The table below lists the effective electron masses of 15 crystals that contain germanium, calculated with PBE in CP2K. It should be added that the mean atomic mass follows from the formula alone and is not an outcome of the calculations. Calculations of this kind do not establish whether all of these crystals can be made, and some of them exist only on paper.

```
crystal      structure  electron mass (mₑ)  mean atomic mass (u)
Si2GeSnO8          P-1                0.28                  31.3
HfGeO4          P2_1/c                0.41                  52.5
SiGeO4            Fmmm                0.52                  27.5
ZrHfGe2O8           Pm                0.71                  45.2
SiGeSn2O8           C2                0.52                  38.8
ZrSiGe2O8           C2                0.70                  32.7
ZrGe3O8           C222                0.37                  36.4
Si2GeSnO8         Immm                0.27                  31.3
SiGe3N4O2           P1                0.38                  33.4
K2GeO3            C2/c                0.52                  33.1
HfSiGe2N4O2         P1                0.46                  44.0
HfGeO4          Pmn2_1                0.35                  52.5
HfGeO4           I-4m2                0.53                  52.5
HfGeSn2O8         P2/m                0.22                  51.4
GeSn2N4          I-42d                0.10                  52.3
```

Within this set, the effective electron mass offers no reliable guide to the mean atomic mass.